# Minimum optical phonon frequency and shear modulus of crystals that contain iron

Below are calculated values of the minimum optical phonon frequency and shear modulus for 11 crystals that contain iron. The method throughout was SevenNet-0, run in SevenNet 0.13.0.

```
crystal            min. optical phonon at Γ (cm⁻¹)  shear modulus (GPa)
Cs2LiFeF6 (P-3m1)                               26                  7.0
NbFe6Sn6 (P6/mmm)                              -49                 14.2
Li2VFeS4 (C2/m)                               -100                 21.5
MnFeF4 (Cmmm)                                   68                 21.7
FeCoF4 (Cmmm)                                   61                 23.3
Ti2FeNiO6 (R3)                                 144                 27.3
Mn3Ga2Fe3 (Amm2)                                69                 35.9
FeCoNi2 (F-43m)                                171                 40.2
FeNi2 (I4/mmm)                                 149                 44.6
ZnFeCo2 (Heusler)                              163                 51.2
FeCo9 (P-6m2)                                   44                 70.2
```

By and large, the minimum optical phonon frequency rises with the shear modulus. Crystals whose shear modulus is higher tend to have a minimum optical phonon frequency that is higher. FeCo9 goes against this: its shear modulus is higher than that of Ti2FeNiO6 (70.2 GPa against 27.3 GPa), yet its minimum optical phonon frequency is lower (44 cm⁻¹ against 144 cm⁻¹). Nearly matching shear modulus values, 21.5 GPa for Li2VFeS4 and 21.7 GPa for MnFeF4, sit alongside a clear difference in minimum optical phonon frequency, -100 cm⁻¹ against 68 cm⁻¹. Averaged over the 3 crystals that contain nickel, the minimum optical phonon frequency is 155 cm⁻¹. For the remainder the average is 35 cm⁻¹. Minimum optical phonon frequency runs from -100 cm⁻¹ for Li2VFeS4 up to 171 cm⁻¹ for FeCoNi2. Phonon frequencies listed as negative are imaginary frequencies written in the usual way, and they show that this form of the structure is not stable.